### Data set on crystals that contain rubidium, with band gap and formation energy

This entry records band gap and formation energy of 15 crystals that contain rubidium. The values were calculated with PBEsol, using VASP. Unlike the other columns, the mean atomic mass followed directly from the formula.

```
crystal,structure,band gap (eV),mean atomic mass (u),formation energy (eV/atom)
RbMo3Te3,P6_3/m,0.00,108.02,-0.484
Cs2Rb2CuIrC4,P3m1,0.83,74.06,0.229
Cs3RbCuIrC4,P3m1,0.87,78.80,0.220
RbHg2,Imma,0.00,162.22,-0.256
RbIn3C5,Amm2,0.00,54.44,0.869
Rb4CuIrC4,P-3m1,0.68,64.57,0.240
Rb2Y2S3O,Pm,2.12,57.62,-2.081
RbInPbP2,P-4m2,0.00,93.89,-0.043
RbHfAgTe3,P2_1/m,0.15,125.77,-0.753
Rb2ScTlCl6,P4/mmm,0.00,63.30,-1.719
RbLiGe2,Imm2,0.42,59.42,0.168
Rb4ZnP2,R-3m,0.77,67.03,-0.353
Rb3NaLi4O4,Pm,2.28,30.93,-1.429
Rb3Cr2Cl9,P6_3/mmc,1.53,48.53,-1.576
Rb3CrH6,I4/mmm,1.80,31.44,-0.125
```

In formation energy, the table spanned −2.081 eV/atom (Rb2Y2S3O) to 0.869 eV/atom (RbIn3C5). The data gave no sign of a clear link between band gap and formation energy. Averaged over the 4 crystals that contain carbon, the formation energy was 0.390 eV/atom. For the rest it was −0.786 eV/atom.